# Crystals of four elements: net spin moment per atom and density

Here are 11 crystals of four elements with their net spin moment per atom and density. The values come from PBEsol calculations run in the unnamed plane-wave code. Mean atomic mass is listed for reference. It follows from the formula.

```
crystal               net moment per atom (μB)  mean atomic mass (u)  density (g/cm³)
Hf2NbVN4 (C2/m)                          0.048                  69.6            11.00
ZrTi2VN4 (C2/m)                          0.071                  36.7             6.23
SrCeAlO4 (I4mm)                          0.141                  45.5             6.21
Ca2Ti2MnO8 (C2/m)                        0.231                  27.6             3.88
TaNb2VO8 (Cmm2)                          0.262                  45.5             6.68
Y2AlFe2Sb (Amm2)                         0.408                  73.0             6.29
KCrBiO3 (Imm2)                           0.477                  58.0             6.57
TiTaCo8Cu2 (R3m)                         0.508                  68.9             9.98
TiNbMn2O8 (Cmmm)                         0.512                  31.6             5.18
Ba2Mn3As2O2 (I4/mmm)                     0.765                  69.0             6.62
CeGdCuO4 (Cmcm)                          1.068                  60.7             7.97
```

The density runs from 3.88 g/cm³ for Ca2Ti2MnO8 up to 11.00 g/cm³ for Hf2NbVN4. On the whole, density goes up with mean atomic mass: where the mean atomic mass is higher, the density tends to be higher too. Y2AlFe2Sb and CeGdCuO4 go against this. Y2AlFe2Sb has the higher mean atomic mass of the two (73.0 u against 60.7 u), yet its density is lower: 6.29 g/cm³ against 7.97 g/cm³. Y2AlFe2Sb comes out less dense than CeGdCuO4 despite its heavier atoms. This follows from the volume per atom: 19.28 Å³ for Y2AlFe2Sb, 12.65 Å³ for CeGdCuO4. With density equal to mass over volume per atom, the extra room wins. A similar mean atomic mass doesn't mean a similar density. TiTaCo8Cu2 has 68.9 u and Ba2Mn3As2O2 has 69.0 u, but their density comes out at 9.98 g/cm³ and 6.62 g/cm³.